### Density of states near the Fermi level and maximum shift of a host atom for point defects in crystals that contain zirconium, as calculated

Calculations with PBEsol in VASP give the density of states near the Fermi level and maximum shift of a host atom for the 13 point defects in crystals that contain zirconium in the table below.

```
crystal	crystal structure	defect	DOS within 0.4 eV of the Fermi level (states/eV per atom)	max. shift of a host atom (Å)
Zr3Au	Pm-3n	Au-on-Zr antisite, cell of 32 atoms	0.96	0.1
ZrTiPd2Si4	Pm	Zr-on-Pd antisite (7-fold site), cell of 32 atoms	0.50	0.1
ZrMoN2	P-6m2	N vacancy (next to 3 Mo and 2 Zr), cell of 31 atoms	0.45	0.1
Zr2InC	P6_3/mmc	C interstitial, cell of 33 atoms	0.40	0.2
ZrHf2TiSi8	C222	Zr-on-Hf antisite, cell of 24 atoms	0.35	0.0
ZrHfTiN3	P3m1	Zr-on-Ti antisite, cell of 24 atoms	0.33	0.1
ZrHfTi2Si8	Pm	Si vacancy (site 8 of 8), cell of 23 atoms	0.32	0.1
ZrTi3Si8	Amm2	Si vacancy (next to 2 Si, 4 Ti and 2 Zr), cell of 35 atoms	0.31	0.5
Sc2ZrAs2Se2	Pmmm	Se interstitial, cell of 29 atoms	0.30	1.4
Zr3HfN4	Pm-3m	H interstitial, cell of 33 atoms	0.30	0.1
ZrHf7C4N4	Fmm2	C vacancy (site 1 of 2), cell of 31 atoms	0.25	0.1
ZrHfN2	P-6m2	Zr-on-Hf antisite, cell of 36 atoms	0.25	0.0
ZrHf3C2N2	Pmm2	Hf vacancy (site 2 of 3), cell of 31 atoms	0.17	0.1
```

In this table, the maximum shift of a host atom and the density of states near the Fermi level show no clear relation to each other. The mean density of states near the Fermi level is 0.28 states/eV per atom for the 7 crystals that contain hafnium and 0.49 states/eV per atom for all the others.